**Maximum shift of a host atom and density of states near the Fermi level of silicon interstitials from calculation**

Here you find 14 silicon interstitials with their maximum shift of a host atom and density of states near the Fermi level, each calculated with PBEsol in VASP 6.6.1.

```
crystal     crystal structure                                                                      defect  max. shift of a host atom (Å)  DOS within 0.4 eV of the Fermi level (states/eV per atom)
CoSi2                fluorite                                           Si interstitial, cell of 25 atoms                            1.9                                                       0.22
CoNiSi4                P4/mmm    Si interstitial, −1% biaxial strain in the (001) plane, cell of 25 atoms                            0.1                                                       0.22
Co3NiSi8               I4/mmm                                           Si interstitial, cell of 25 atoms                            2.0                                                       0.23
TaSiC2                   P3m1                                           Si interstitial, cell of 37 atoms                            2.1                                                       0.27
CoNi3Si8                 Cmmm                                           Si interstitial, cell of 25 atoms                            0.3                                                       0.29
PdPtSi2                P2_1/m                                           Si interstitial, cell of 33 atoms                            0.5                                                       0.31
FePtSi4                  R-3m                                           Si interstitial, cell of 25 atoms                            0.3                                                       0.32
Y3Si2I                  P-3m1                                           Si interstitial, cell of 25 atoms                            2.3                                                       0.35
WSiC2                  P6_3mc                                           Si interstitial, cell of 33 atoms                            0.7                                                       0.35
ZrSi                     Cmcm                                           Si interstitial, cell of 25 atoms                            0.4                                                       0.36
Pt2Si                  I4/mmm                                           Si interstitial, cell of 25 atoms                            0.1                                                       0.38
HfTi3Si4                   Pm                                           Si interstitial, cell of 33 atoms                            0.3                                                       0.43
Pd2Si                  I4/mmm  Si interstitial, +1.5% biaxial strain in the (001) plane, cell of 25 atoms                            0.1                                                       0.47
Sr2Cu2SiGe               Pmm2                                           Si interstitial, cell of 25 atoms                            2.7                                                       0.47
```

This set of crystals shows no clear link between density of states near the Fermi level and maximum shift of a host atom. Averaged over the 3 crystals that contain platinum, the maximum shift of a host atom comes to 0.3 Å. The other crystals give a mean of 1.2 Å.